Computed with PBEsol (GPAW 26.7.0): defect formation energy and maximum gap near the Fermi level for 12 point defects in crystals that contain mercury.

```
crystal,crystal structure,defect,defect formation energy (eV),max. gap near the Fermi level (eV)
Zn3Hg2Se3S2,R3m,"Hg vacancy (next to 3 S and 1 Se), cell of 29 atoms",2.025,0.44
Cd2HgS3,I-4m2,"Hg vacancy, +1% biaxial strain in the (001) plane, cell of 29 atoms",3.041,0.71
Mg2HgTe2Se,I-4m2,"Mg vacancy, +2.4% biaxial strain in the (001) plane, cell of 29 atoms",3.853,0.82
Zn2CdHgS4,P3m1,"Hg vacancy, cell of 31 atoms",2.349,1.11
HgCdTe2,P3m1,"Te vacancy (next to 3 Cd and 1 Hg), cell of 35 atoms",1.929,0.29
Zn2BeHgTe4,Pm,"Te interstitial, cell of 33 atoms",1.409,0.85
Cd3HgSe4,R3m,"Hg vacancy, cell of 31 atoms",2.379,0.36
Zn2HgTe2Se,I-4m2,"Zn vacancy, cell of 29 atoms",2.134,0.38
Zn3Hg2SeS4,R3m,"Zn-on-Hg antisite (next to 4 S), cell of 30 atoms",-1.305,0.57
ZnHg2Te3,C2,"Zn vacancy, cell of 23 atoms",1.490,0.35
CdHgS2,Cm,"Hg interstitial, −2.4% biaxial strain in the (10-10) plane, cell of 33 atoms",1.772,0.62
ZnCd2HgS4,P3m1,"Hg-on-Cd antisite (site 2 of 2), cell of 32 atoms",0.856,0.47
```

Sorting by the maximum gap near the Fermi level does not sort the defect formation energy in any clear way. The Hg vacancy in Zn2CdHgS4 tops the table in maximum gap near the Fermi level with 1.11 eV, while the Te vacancy in HgCdTe2 sits at the bottom with 0.29 eV.